r2SCAN+SOC calculations in the unnamed code give the longitudinal speed of sound and Debye temperature shown below for 13 crystals of three elements.

```
crystal       structure  longitudinal speed of sound (km/s)  elastic Debye temperature (K)
NbRuSb     half-Heusler                                 5.6                            354
Al4PN3            P-43m                                 9.9                            808
In4PN3            P-43m                                 5.3                            344
GaIn3N4              Pm                                 5.9                            426
Ga4PN3            P-43m                                 7.1                            563
VRuSb      half-Heusler                                 5.4                            323
Ga3In2As5            C2                                 4.6                            303
TaRuSb     half-Heusler                                 5.1                            322
Na2CdGe           F-43m                                 3.7                            249
PdMoSi2          P4/mmm                                 5.3                            251
Ga3In2Sb5            C2                                 3.9                            237
ZnHg2Te3             C2                                 2.2                            138
TiSiO4               C2                                 4.0                            338
```

- Crystals whose longitudinal speed of sound is higher tend to have a higher Debye temperature as well.
- This does not hold for PdMoSi2 and TiSiO4. Although PdMoSi2 has the higher longitudinal speed of sound (5.3 km/s against 4.0 km/s), its Debye temperature of 251 K is lower than the 338 K of TiSiO4.
- The highest Debye temperature belongs to Al4PN3 (808 K), the lowest to ZnHg2Te3 (138 K).
- The 3 crystals that contain phosphorus have a mean Debye temperature of 572 K, the others one of 294 K.
- In the series Al4PN3 808 K, Ga4PN3 563 K, In4PN3 344 K, the Debye temperature decreases with each step down the group.